# Crystals that contain manganese: calculated density of states near the Fermi level and degree of spin polarisation near the Fermi level

The density of states near the Fermi level and degree of spin polarisation near the Fermi level of 10 crystals that contain manganese have been calculated with LDA (VWN), using FLEUR MaX-R8.1. The results are collected in the following table. The crystal structures had been relaxed with PBE before these calculations were made. It should be kept in mind that the mean atomic mass is given by the formula alone.

| crystal | structure | DOS within 0.2 eV of the Fermi level (states/eV per atom) | degree of spin polarisation (%) | mean atomic mass (u) |
|---|---|---|---|---|
| MnAuIr2 | Pmm2 | 1.031 | 2.63 | 159.09 |
| MnCd2Rh | Heusler | 0.659 | 30.35 | 95.67 |
| MnPd | CsCl type | 0.591 | 42.51 | 80.68 |
| ZrMn2 | cubic Laves | 1.251 | 31.77 | 67.03 |
| Mn3Ge | Cu3Au type | 1.228 | 61.25 | 59.36 |
| MnNi3 | Cu3Au type | 1.263 | 11.62 | 57.75 |
| Mn3AsC | Pm-3m | 0.989 | 10.93 | 50.35 |
| MnS | rock salt | 0.606 | 15.44 | 43.50 |
| MnSi | P2_13 | 0.834 | 23.89 | 41.51 |
| Mn2AlB2 | Cmmm | 0.693 | 9.68 | 31.70 |

The values show no evident connection between the degree of spin polarisation near the Fermi level and the mean atomic mass. For Mn3Ge a degree of spin polarisation near the Fermi level of 61.25 % was obtained, the highest in the set, and for MnAuIr2 one of 2.63 %, the lowest.